Here are 10 point defects in crystals that contain silicon with their substitution energy, change in volume per atom and distance to the site's neighbours. These values come from PBE calculations run in Quantum ESPRESSO 7.5.

```
crystal  crystal structure                                                                defect  substitution energy (eV)  change in volume (%)  mean distance to neighbours (Å)
Si3N4               P6_3/m                                            In-doped, cell of 28 atoms                      5.75                   5.0                            2.032
Si5Sn                 P3m1                                            As-doped, cell of 24 atoms                      0.33                   0.7                            2.570
Si3Ge                   P3                                            As-doped, cell of 36 atoms                      0.41                   0.0                            2.477
MoSi2                 Fmmm  Mn-doped, +0.75% biaxial strain in the (110) plane, cell of 27 atoms                      1.04                  −0.6                            2.602
TaSiC2               P-4m2                                             P-doped, cell of 32 atoms                     −0.27                   2.7                            2.413
Si2GeC                P3m1                                             B-doped, cell of 32 atoms                     −0.97                   1.0                            2.063
ZnSiN2                 R3m  Ga-doped, −1.6% biaxial strain in the (0001) plane, cell of 28 atoms                      1.00                   0.6                            1.852
WSi2                I4/mmm   Mo-doped, −2.4% biaxial strain in the (001) plane, cell of 27 atoms                     −0.52                   0.0                            2.598
SiC                    R3m                                             N-doped, cell of 40 atoms                      0.04                  −0.5                            1.930
TiSiC2              P6_3mc                                            As-doped, cell of 32 atoms                      2.48                   4.2                            2.337
```

The substitution energy ranges from −0.97 eV for B-doped Si2GeC up to 5.75 eV for In-doped Si3N4. Sorting by substitution energy doesn't put the change in volume per atom values in any recognisable order for this table. All defects here are neutral. Their energies refer to atoms exchanged with the pure elements.